# Calculated volume per atom and density of crystals of space group P6_3/mmc

This table covers 7 crystals of space group P6_3/mmc. The columns give volume per atom and density, calculated with PET-OMat-S in UPET 0.3.1. Unlike the other values, the mean atomic mass is fixed by the formula.

| crystal | mean atomic mass (u) | volume per atom (Å³) | density (g/cm³) |
|---|---|---|---|
| SnTe | 123 | 41.33 | 4.9 |
| LiIn3 | 88 | 24.23 | 6.0 |
| LaN | 76 | 21.46 | 5.9 |
| V3Pb | 90 | 16.46 | 9.1 |
| Ti2GaC | 44 | 13.83 | 5.3 |
| Zn4GaInO7 | 43 | 12.32 | 5.8 |
| TiCuN2 | 35 | 9.80 | 5.9 |

No clear link between the density and the volume per atom appears here. Density is the mean atomic mass divided by the volume per atom. With mass in u and volume in Å³, multiply by 1.6605 to get g/cm³.

V3Pb has the highest density in the table, 9.1 g/cm³. The lowest density belongs to SnTe, with 4.9 g/cm³. Compare LiIn3 and TiCuN2. The density is 6.0 g/cm³ and 5.9 g/cm³, nearly equal. The volume per atom is 24.23 Å³ and 9.80 Å³, clearly different.